The table below lists the band gap and formation energy of 17 crystals of space group Pmma that contain oxygen, which I calculated with PBE in Quantum ESPRESSO 7.5.

```
crystal,band gap (eV),formation energy (eV/atom)
InAu3O2,0.00,-0.092
HgPbO2,0.00,-0.528
GaInCu2O4,0.35,-1.190
LaHfNO2,1.39,-2.694
CrSeO6,0.00,-0.697
LaZrNO2,1.42,-2.618
Sr6SiGeO2,0.24,-1.368
NbVO4,0.00,-2.425
ZnCdSnO4,0.41,-1.386
WMoO6,0.21,-2.034
HfSiO4,4.26,-2.981
LaTiNO2,0.87,-2.662
TlHg3O2,0.00,-0.055
BaSrZr2O6,3.23,-3.272
InAg3O2,0.00,-0.177
WSeO6,0.00,-1.009
InCu3O2,0.00,-0.394
```

TlHg3O2 had the highest formation energy in the table (-0.055 eV/atom), and BaSrZr2O6 had the lowest formation energy (-3.272 eV/atom). There was a general tendency for a larger band gap to go with a lower formation energy. GaInCu2O4 and NbVO4 did not fit this. The band gap of GaInCu2O4 was larger (0.35 eV against 0.00 eV), but its formation energy was higher, -1.190 eV/atom against -2.425 eV/atom. Averaged over the 3 crystals that contain nitrogen, the formation energy was -2.658 eV/atom. For the others the mean was -1.258 eV/atom. Down one group, the formation energy did not move consistently in one direction, as the series LaTiNO2 -2.662 eV/atom, LaZrNO2 -2.618 eV/atom, LaHfNO2 -2.694 eV/atom showed.